Table of band gaps for crystals with the zinc-blende structure

The table lists the band gaps of 7 crystals with the zinc-blende structure, calculated with WC+SOC in Elk 10.4.9. The structures used here are those relaxed with PBE. The mean atomic mass comes from the formula alone, not from the calculations.

```json
[
  {"crystal": "SiC", "band gap (eV)": 1.291, "mean atomic mass (u)": 20.05},
  {"crystal": "AlSb", "band gap (eV)": 0.969, "mean atomic mass (u)": 74.37},
  {"crystal": "SnC", "band gap (eV)": 0.526, "mean atomic mass (u)": 65.36},
  {"crystal": "TiC", "band gap (eV)": 0.374, "mean atomic mass (u)": 29.94},
  {"crystal": "ZrC", "band gap (eV)": 0.341, "mean atomic mass (u)": 51.62},
  {"crystal": "GaSb", "band gap (eV)": 0.000, "mean atomic mass (u)": 95.74},
  {"crystal": "InSb", "band gap (eV)": 0.000, "mean atomic mass (u)": 118.29}
]
```

The band gap tends to fall as the mean atomic mass rises. Compare AlSb with TiC: the mean atomic mass is 74.37 u and 29.94 u, so AlSb has the higher mean atomic mass. The band gap of AlSb (0.969 eV) is nevertheless larger than that of TiC (0.374 eV).